### Calculated minimum direct gap and mean nearest-neighbour distance for crystals that contain zirconium

We calculated the minimum direct gap and mean nearest-neighbour distance of 6 crystals that contain zirconium with r2SCAN. The runs were done in VASP. The table below collects the results. The calculations do not produce the mean atomic mass. We obtain it from the formula of each crystal.

```
crystal    structure  mean atomic mass (u)  minimum direct gap (eV)  mean nearest-neighbour distance (Å)
ZrHfS4          R-3m                    66                    0.315                               2.5490
ZrTiS4          Pmmn                    45                    0.989                               2.4180
BaZrO3          I4/m                    55                    3.872                               2.0958
BaSrZr2O6       Pmm2                    50                    4.075                               2.2484
Zr3Hf2O10       R-3m                    53                    4.192                               2.1841
MgZrO3           R3c                    33                    5.283                               2.0411
```

We observe an inverse trend between the mean nearest-neighbour distance and the minimum direct gap. Exceptions may occur. The trend does not hold for BaSrZr2O6 and BaZrO3. BaSrZr2O6 has a mean nearest-neighbour distance of 2.2484 Å, which is larger than the 2.0958 Å of BaZrO3. Its minimum direct gap of 4.075 eV is still larger than the 3.872 eV of BaZrO3. At 2.5490 Å, ZrHfS4 shows the largest mean nearest-neighbour distance of the set. MgZrO3 shows the smallest, with 2.0411 Å.